Below you'll find 16 crystals that contain lead with their mean nearest-neighbour distance and formation energy. These are calculated values. The method was SevenNet-0, run in SevenNet. The mean atomic mass was not calculated. It is read off from the formula of each crystal.

| crystal | structure | mean nearest-neighbour distance (Å) | mean atomic mass (u) | formation energy (eV/atom) |
|---|---|---|---|---|
| Zr6SnPbO8F12 | F-43m | 2.210 | 44 | -3.2628 |
| TiRuPb2O6 | Pmm2 | 2.067 | 66 | -1.6554 |
| Ti2Pb2P3F3 | Pmmm | 2.340 | 66 | -1.4356 |
| SrPb2F6 | I4/mmm | 2.361 | 68 | -2.7252 |
| ZrSnPb2O6 | R3m | 2.145 | 72 | -1.9635 |
| ZrHfPb2O6 | R3m | 2.131 | 78 | -2.5389 |
| ZrHfPb2O6 | I4/m | 2.210 | 78 | -2.5279 |
| HfSnPb2O6 | I4mm | 2.166 | 81 | -2.0240 |
| SiGe6Pb | Amm2 | 2.526 | 84 | 0.1034 |
| HgPbO3 | Cmcm | 2.236 | 91 | -0.5946 |
| SnPbTeO2 | I4mm | 2.472 | 97 | -0.9435 |
| Cs2HgPbBr6 | P4/mmm | 3.093 | 115 | -1.2648 |
| InPbAsSe | R3m | 2.752 | 119 | -0.3095 |
| Pb3Se2S | Immm | 3.045 | 135 | -0.5602 |
| CuPb3Te2Se2 | Pm | 2.781 | 137 | -0.3393 |
| HfFePb | P-62m | 2.745 | 147 | 0.1418 |

The mean nearest-neighbour distance of Cs2HgPbBr6 is the largest here, 3.093 Å. The mean nearest-neighbour distance of TiRuPb2O6 is the smallest, 2.067 Å. Crystals with a larger mean nearest-neighbour distance mostly have a higher mean atomic mass as well. It is a tendency, not a strict rule.

Compare Ti2Pb2P3F3 with ZrHfPb2O6 (R3m). Ti2Pb2P3F3 has the larger mean nearest-neighbour distance of the two, 2.340 Å against 2.131 Å. Its mean atomic mass is still lower, 66 u against 78 u. With 2.210 Å and 2.236 Å, Zr6SnPbO8F12 and HgPbO3 are close in mean nearest-neighbour distance. In mean atomic mass they are not, at 44 u against 91 u.